**Distance to the site's neighbours and change in volume per atom across a set of point defects in crystals that contain silicon**

We start from 10 point defects in crystals that contain silicon. For each of them the table gives the distance to the site's neighbours and change in volume per atom, calculated at the r2SCAN level with GPAW.

| crystal | crystal structure | defect | mean distance to neighbours (Å) | change in volume (%) |
|---|---|---|---|---|
| Si | C2/m | 12.5% Ga | 2.5099 | 2.4 |
| TiSi2C3 | P6_3mc | 16.7% N | 1.9458 | -1.3 |
| W2MoSi6 | C222 | Re-doped, cell of 36 atoms | 2.6192 | -0.1 |
| NiSi | Pnma | 25% Ge | 2.4718 | 2.7 |
| Si3Sn | P-4m2 | As-doped, cell of 32 atoms | 2.4485 | -1.7 |
| SiSn | P3m1 | 16.7% Al | 2.6811 | 1.6 |
| V6SiAs | Pm-3 | Al-doped, cell of 32 atoms | 2.6660 | 0.6 |
| Pd2Si | antifluorite | Au-doped, cell of 24 atoms | 2.5274 | 1.1 |
| LaCu2Si2 | I4/mmm | 25% Pd | 2.4693 | 2.0 |
| Si4Ge3Sn | P3m1 | 25% Al | 2.4779 | 3.4 |

Knowing the distance to the site's neighbours of a crystal here tells us little about its change in volume per atom. Of the crystals in the table, SiSn with 16.7% Al has the largest distance to the site's neighbours, 2.6811 Å, and TiSi2C3 with 16.7% N has the smallest, 1.9458 Å.